Table of Grüneisen parameter and elastic constant C11: crystals of three elements

PBEsol calculations in VASP gave the Grüneisen parameter and elastic constant C11 listed here for 11 crystals of three elements.

```
crystal                Grüneisen parameter at 300 K  C11 (GPa)
Al3SbAs2 (I-4m2)                               0.52     119.06
Al3As2P (P3m1)                                 0.48     140.16
K4CdBi2 (R-3m)                                 1.10      22.03
LiCdBi (half-Heusler)                          1.19      54.84
ScAl2N3 (I-4m2)                                0.74     329.66
LiGaSi (half-Heusler)                          1.22     121.52
TaFeSb (half-Heusler)                          1.61     356.95
In4SbAs3 (I-42m)                               0.56      73.55
ScBO3 (R-3c)                                   0.88     339.17
YCu2Sn (Heusler)                               2.20     140.88
Zn4TeSe3 (P-43m)                               0.84      84.23
```

The Grüneisen parameter does not follow the elastic constant C11 in any clear way here. Al3As2P and YCu2Sn have nearly the same elastic constant C11 (140.16 GPa, 140.88 GPa) but clearly different Grüneisen parameters (0.48, 2.20).